Each of the 10 crystals of four elements in the table was calculated with PBEsol in VASP 6.6.1, and the columns give the mean nearest-neighbour distance, net spin moment per atom and density that came out.

```
crystal      structure  mean nearest-neighbour distance (Å)  net moment per atom (μB)  density (g/cm³)
MnFeCoNi          P4mm                                2.405                     0.893              9.2
FeCoPt2B2         Fmm2                                2.241                     0.583             13.7
Ti2Cr2CN3         Cmmm                                2.009                     0.352              5.9
Co6Pt2SiGe3       P3m1                                2.362                     0.157             11.3
Li2Co3Ni3C2      P-4m2                                1.993                     0.116              6.5
K2CoAgF6         Fm-3m                                2.168                     0.280              4.0
MnGa2SiO6        P-6m2                                1.847                     0.440              5.1
V2Ni6Si3Ge        P3m1                                2.376                     0.101              7.4
Mn2Al4CoCu        Pmmm                                2.502                     0.525              5.7
Na2CoGeO4       Pmn2_1                                1.911                     0.375              3.8
```

In the net spin moment per atom column the two ends are MnFeCoNi and V2Ni6Si3Ge: MnFeCoNi has the largest net spin moment per atom with 0.893 μB, and V2Ni6Si3Ge the smallest net spin moment per atom with 0.101 μB. In this table the net spin moment per atom and the mean nearest-neighbour distance show no clear relation to each other. The mean net spin moment per atom is 0.619 μB among the 3 crystals that contain manganese and 0.281 μB among the rest.